Computed minimum direct gap and electron affinity of films that contain selenium

We run GPAW 26.7.0 with PBE on 9 films that contain selenium and report their calculated minimum direct gap and electron affinity in the table. We take the crystal structures as relaxed with PBEsol and do not relax them again.

| crystal | crystal structure | film | minimum direct gap (eV) | electron affinity (eV) |
|---|---|---|---|---|
| ZnCdSe2(11-20) | P3m1 | 4.1 Å | 2.4 | 3.536 |
| Mg2HgTe2Se(100) | Imm2 | 4.5 Å | 1.9 | 3.632 |
| GaAgSe2(110) | I-42d | 4.2 Å | 2.4 | 3.725 |
| BiSbSe3(010) | Cc | 7.5 Å | 1.2 | 3.812 |
| CdHgSeS(11-20) | R3m | 4.2 Å | 1.7 | 3.824 |
| MgCd3Se2S2(010) | Cm | 6.3 Å | 2.0 | 3.869 |
| CdHgTeSe(11-20) | P3m1 | 8.9 Å | 1.1 | 4.270 |
| AlCuSe2(110) | I-42d | 5.9 Å | 0.9 | 4.517 |
| PdSeS(010) | P2_1/c | 5.7 Å | 0.8 | 4.621 |

A larger minimum direct gap tends to go with a smaller electron affinity in this set. One exception involves MgCd3Se2S2(010) and BiSbSe3(010). The minimum direct gap of MgCd3Se2S2(010) is larger (2.0 eV against 1.2 eV), but its electron affinity is larger (3.869 eV against 3.812 eV).